# Calculated band gap and net spin moment per atom for crystals that contain fluorine

We calculated band gap and net spin moment per atom for 10 crystals that contain fluorine with r2SCAN, using GPAW, and put the results in the table below. The geometries come from an earlier relaxation with PBE.

```
crystal            band gap (eV)  net moment per atom (μB)
Li4CoF7 (F-43m)              0.0                       0.3
Li4NiF7 (F-43m)              0.0                       0.2
CsRbVF6 (F-43m)              0.0                       0.1
Li4MnF7 (F-43m)              0.0                       0.3
CuF2 (P2_1/c)                0.6                       0.3
CoF2 (rutile)                1.5                       1.0
AlGaFe2F10 (C2/m)            1.5                       0.6
AlFeF5 (Immm)                1.6                       0.6
TiNiF6 (Fm-3m)               2.9                       0.2
K6CrIrF12 (R-3m)             3.0                       0.1
```

If you split off the 3 crystals that contain lithium, their average band gap is 0.0 eV, compared with 1.6 eV for the others. As far as this table goes, band gap and net spin moment per atom look unrelated.